Calculated maximum gap near the Fermi level and maximum atomic spin moment for a set of point defects in crystals that contain sodium

I calculated the maximum gap near the Fermi level and maximum atomic spin moment of 12 point defects in crystals that contain sodium with PBE in SIESTA. The results are in the table. The crystal structures had been relaxed with r2SCAN before these calculations.

```
crystal    crystal structure                                            defect  max. gap near the Fermi level (eV)  max. spin moment of an atom (μB)
NaCNO                    R3m                      Na vacancy, cell of 51 atoms                                 4.8                             0.085
RbNaF2                  R-3m                       F vacancy, cell of 27 atoms                                 4.7                             0.121
NaNO3                   R-3c                        Ge-doped, cell of 30 atoms                                 3.0                             0.225
NaS                 P6_3/mmc  S-on-Na antisite (site 2 of 2), cell of 32 atoms                                 0.9                             0.263
NaH                rock salt                        Sn-doped, cell of 32 atoms                                 1.9                             0.294
Na6BrClO2              Fm-3m                      Na vacancy, cell of 39 atoms                                 2.3                             0.377
BaNa2S2                P-3m1                         P-doped, cell of 30 atoms                                 2.3                             0.642
Na2SeO4                 Fddd               Se-on-Na antisite, cell of 28 atoms                                 1.3                             0.680
Rb2NaYF6               Fm-3m                        Zr-doped, cell of 40 atoms                                 6.7                             0.695
NaLiNb2O6                 R3                         N-doped, cell of 40 atoms                                 1.6                             0.754
Cs2NaYF6               Fm-3m                        Zr-doped, cell of 40 atoms                                 6.8                             0.792
NaCrSe2                 R-3m                        Mg-doped, cell of 28 atoms                                 0.7                             3.163
```

Of the crystals in the table, Zr-doped Cs2NaYF6 has the largest maximum gap near the Fermi level, 6.8 eV, and Mg-doped NaCrSe2 the smallest maximum gap near the Fermi level, 0.7 eV. I see no clear link between the maximum gap near the Fermi level and the maximum atomic spin moment here. Split the table by whether the crystals contain fluorine: the 3 that do average 6.1 eV in maximum gap near the Fermi level, the others 2.1 eV.